## Overview of density of states near the Fermi level, mean nearest-neighbour distance and density for crystals that contain tin

Below are 17 crystals that contain tin with their density of states near the Fermi level, mean nearest-neighbour distance and density, as calculated in the unnamed code with PBEsol. The mean atomic mass in the table comes straight from the formula, not from the calculations.

| crystal | structure | DOS within 0.2 eV of the Fermi level (states/eV per atom) | mean nearest-neighbour distance (Å) | mean atomic mass (u) | density (g/cm³) |
|---|---|---|---|---|---|
| NiCu2SnS4 | I-4 | 0.698 | 2.24 | 54.1 | 4.89 |
| Ti2Sn | P6_3/mmc | 0.605 | 2.73 | 71.5 | 6.71 |
| PdSn | P6/mmm | 0.559 | 2.75 | 112.6 | 9.29 |
| Ni3Ag3Sn2 | Pm | 0.480 | 2.59 | 92.1 | 9.94 |
| PtSn2 | Pnnm | 0.466 | 2.67 | 144.2 | 10.53 |
| Mg3Sn | P6_3/mmc | 0.443 | 3.13 | 47.9 | 3.60 |
| HfSn2 | P6_222 | 0.409 | 2.98 | 138.6 | 10.56 |
| AuPd2Sn | Heusler | 0.394 | 2.78 | 132.1 | 13.33 |
| BaSn | Cmcm | 0.390 | 3.27 | 128.0 | 5.58 |
| AgPd2Sn | Heusler | 0.381 | 2.77 | 109.9 | 11.18 |
| NiAg5Sn2 | Pm | 0.372 | 2.80 | 104.4 | 10.11 |
| CuAg3Pd2Sn2 | Pm | 0.361 | 2.76 | 104.7 | 10.52 |
| Cu5Sn | C2 | 0.287 | 2.59 | 72.7 | 9.32 |
| Ag2AuSn | Pm | 0.287 | 2.91 | 132.9 | 12.07 |
| Sn2C | antifluorite | 0.283 | 2.71 | 83.1 | 6.76 |
| ZrSnTe3 | R3m | 0.247 | 2.85 | 118.5 | 5.39 |
| Si3SnC4 | Cm | 0.185 | 1.80 | 31.4 | 4.49 |

The density of states near the Fermi level ranges from 0.185 states/eV per atom for Si3SnC4 up to 0.698 states/eV per atom for NiCu2SnS4. We see no clear connection between the mean nearest-neighbour distance and the density of states near the Fermi level here.